**Cohesive energy and bulk modulus for a set of crystals of two elements**

We calculate the cohesive energy and bulk modulus of 11 crystals of two elements. We use LDA and run the calculations in the unnamed code. The table below shows the results. We list the mean atomic mass for comparison. It comes from the formula, not from the calculations.

```
crystal     structure  cohesive energy (eV/atom)  mean atomic mass (u)  bulk modulus (GPa)
Na2Te    antifluorite                        2.9                 57.86                  23
BiTe             R-3m                        3.5                168.29                  48
GaSb             Immm                        3.5                 95.74                  66
ZnSe            F-43m                        3.4                 72.18                  72
InAs            Fm-3m                        3.6                 94.87                  77
YGa2        AlB2 type                        4.7                 76.12                  84
SeS             Fm-3m                        3.5                 55.52                  94
LuSi             Cmcm                        6.0                101.53                 110
Ti3Al        P6_3/mmc                        6.1                 42.65                 129
WP2              C2/m                        6.8                 81.93                 211
MoP             P-6m2                        7.0                 63.46                 242
```

Crystals with a higher bulk modulus mostly have a higher cohesive energy as well. BiTe has a bulk modulus of 48 GPa and a cohesive energy of 3.5 eV/atom. ZnSe has a higher bulk modulus, 72 GPa. Its cohesive energy, 3.4 eV/atom, is nonetheless lower. This pair goes against the trend.